**Crystals of the Cu3Au type: density, formation energy and volume per atom**

This table holds the density, formation energy and volume per atom of 11 crystals of the Cu3Au type. The numbers come from PW91 calculations run in SIESTA. The mean atomic mass does not come from the calculations. You can get it from the formula alone. Measured volumes are usually slightly smaller than those from PW91. This makes the calculated densities slightly too low.

```
crystal  density (g/cm³)  formation energy (eV/atom)  volume per atom (Å³)  mean atomic mass (u)
Ni3Si              7.866                       -0.46                 10.78                  51.0
CaBi3              8.797                       -0.42                 31.48                 166.8
Ti3Au              8.366                       -0.24                 16.90                  85.1
FePt3             17.707                       -0.22                 15.03                 160.3
Mn3Si              6.885                       -0.21                 11.63                  48.2
FePd3             10.571                       -0.13                 14.73                  93.8
AgAu3             15.931                       -0.05                 18.21                 174.7
Cu3Au             11.914                       -0.03                 13.51                  96.9
AuPt3             19.934                        0.07                 16.29                 195.6
Cu3Ir             12.603                        0.13                 12.61                  95.7
CuIr3             18.922                        0.22                 14.05                 160.1
```

Crystals with a larger volume per atom tend to have a higher mean atomic mass as well. The trend is not strict. For Ti3Au the volume per atom is 16.90 Å³, for CuIr3 it is 14.05 Å³. So Ti3Au has the larger volume per atom. But the mean atomic mass of Ti3Au (85.1 u) is lower than that of CuIr3 (160.1 u). The volume per atom is largest for CaBi3 (31.48 Å³) and smallest for Ni3Si (10.78 Å³).